# The lattice parameter a, density and minimum direct gap of crystals of space group P3_121

Calculations with PBE in Quantum ESPRESSO have given us the lattice parameter a, density and minimum direct gap of 8 crystals of space group P3_121, which are set out in the table below. No calculation stands behind the mean atomic mass, which we obtained from the formula of each crystal.

| crystal | mean atomic mass (u) | a (Å) | density (g/cm³) | minimum direct gap (eV) |
|---|---|---|---|---|
| CO2 | 14.67 | 4.07 | 3.30 | 6.3 |
| AlPO4 | 20.33 | 5.05 | 2.46 | 5.7 |
| ZrO2 | 41.07 | 6.23 | 2.67 | 4.7 |
| AlSbO4 | 35.46 | 5.32 | 3.60 | 2.8 |
| S | 32.06 | 5.19 | 1.55 | 2.5 |
| BSbO4 | 32.76 | 4.75 | 4.50 | 2.4 |
| BaZnO2 | 58.68 | 5.95 | 5.60 | 2.4 |
| GaSbO4 | 42.58 | 5.28 | 4.33 | 2.2 |

Of all the entries, ZrO2 shows the largest lattice parameter a, namely 6.23 Å, and CO2 the smallest, namely 4.07 Å. In most cases, the crystals whose lattice parameter a is larger are also those whose mean atomic mass is higher.

Against this trend, AlPO4 combines a larger lattice parameter a than BSbO4 (5.05 Å versus 4.75 Å) with a mean atomic mass that is lower (20.33 u versus 32.76 u). The values BSbO4 4.75 Å, AlSbO4 5.32 Å, GaSbO4 5.28 Å, where one element is replaced by the next one down its group, show no steady trend in the lattice parameter a.